Data on defect formation energy and density of states near the Fermi level for point defects in crystals that contain molybdenum

Using VASP with r2SCAN, we calculated the defect formation energy and density of states near the Fermi level of 11 point defects in crystals that contain molybdenum, and the results are collected in the table.

```
crystal,crystal structure,defect,defect formation energy (eV),DOS within 0.4 eV of the Fermi level (states/eV per atom)
TiCo6Mo,P-6m2,"Co vacancy (site 1 of 2), cell of 23 atoms",1.878,1.02
AlWMo2,Heusler,"Mo-on-Al antisite, cell of 32 atoms",-0.155,0.83
Ta4WMo5,P4/mmm,"Ta vacancy (site 2 of 2), cell of 39 atoms",5.026,0.64
Nb3Mo13,Pm-3m,"Nb vacancy, cell of 31 atoms",3.666,0.62
MoAs,P6_3/mmc,"As vacancy, cell of 31 atoms",2.489,0.55
W2MoN3,Amm2,"Mo-on-W antisite (site 2 of 2), cell of 30 atoms",-0.616,0.53
HfTiMo2Si4,C2/m,"Ti-on-Mo antisite, cell of 32 atoms",-0.321,0.38
WMo3Si4Ge4,P4mm,"Ge vacancy (next to 5 Ge, 4 Mo and 1 W), cell of 23 atoms",1.708,0.37
TiMoSi2C4,P3m1,"C-on-Si antisite (site 2 of 2), cell of 32 atoms",4.440,0.34
Zr3WMo2N6,R3,"Mo-on-Zr antisite (site 2 of 3), cell of 36 atoms",2.308,0.29
Al5CuWMo,P4/mmm,"Mo vacancy, cell of 31 atoms",2.421,0.21
```

At 1.02 states/eV per atom, the density of states near the Fermi level of the Co vacancy in TiCo6Mo is the highest listed. The Mo vacancy in Al5CuWMo sits at the other end with 0.21 states/eV per atom. In this set, knowing the density of states near the Fermi level of a crystal says little about its defect formation energy. Neutral defects only, with energies for atoms exchanged with the pure elements.